The table gives the ionisation energy and minimum direct gap of 7 films that contain sulfur, all of which I computed at the HSE03 level using VASP. For the crystal structures, I relied on a prior relaxation performed with r2SCAN.

```
crystal            crystal structure    film  ionisation energy (eV)  minimum direct gap (eV)
Na2S(111)               antifluorite   3.8 Å                     4.5                     2.95
CdHgSeS(11-20)                   R3m   4.2 Å                     6.1                     2.20
CuInS2(110)                    I-42d   5.8 Å                     5.8                     1.83
SnPb4TeS4(11-20)                 R3m   4.2 Å                     4.8                     1.77
ZrSnS4(110)                     Imma  10.3 Å                     6.7                     1.77
Cd2HgTeS2(11-20)                P3m1   8.6 Å                     5.8                     1.73
SnPb4Te3S2(11-20)               R-3m   4.4 Å                     5.0                     1.68
```

Na2S(111) shows the largest minimum direct gap in the table, 2.95 eV, while SnPb4Te3S2(11-20) shows the smallest, 1.68 eV. In these data, knowing the ionisation energy of a crystal says little about its minimum direct gap. Among the crystals, 3 contain tellurium. Their mean minimum direct gap is 1.73 eV, compared with 2.19 eV for the others.